## Volume per atom and density for a set of crystals that contain silver

The following table gives calculated values for 13 crystals that contain silver: the volume per atom and density, obtained with LDA in VASP 6.6.1. Unlike the other columns, the mean atomic mass comes from the formula alone and was not calculated.

| crystal | structure | volume per atom (Å³) | mean atomic mass (u) | density (g/cm³) |
|---|---|---|---|---|
| Li5AgCl6 | C2/m | 16.19 | 29.61 | 3.04 |
| AlAgSe2 | P-4m2 | 23.44 | 73.20 | 5.19 |
| Zn2AlAgO4 | I-42m | 11.70 | 41.20 | 5.85 |
| Ag2S | antifluorite | 18.17 | 82.60 | 7.55 |
| Ag2Te | antifluorite | 22.95 | 114.45 | 8.28 |
| Ag2F | CdI2 type | 13.69 | 78.25 | 9.49 |
| Ag3Sb | Pmm2 | 18.27 | 111.34 | 10.12 |
| YInAg2Au2 | Imm2 | 18.96 | 135.57 | 11.87 |
| In2AgAu2 | P3m1 | 19.38 | 146.29 | 12.53 |
| MgAg2Pt2Pb | Imm2 | 18.12 | 139.57 | 12.79 |
| TaCo2Ag | P4/mmm | 12.79 | 101.67 | 13.20 |
| LiAgAu2 | I-4m2 | 15.48 | 127.19 | 13.64 |
| Ag2Au3Pt | P4mm | 16.09 | 166.96 | 17.23 |

The largest volume per atom belongs to AlAgSe2, at 23.44 Å³. The smallest volume per atom belongs to Zn2AlAgO4, at 11.70 Å³. The volume per atom does not rise or fall with the density in any consistent manner here. To get the density, divide the mean atomic mass by the volume per atom. If the mass is in u and the volume in Å³, the factor 1.6605 converts the result to g/cm³.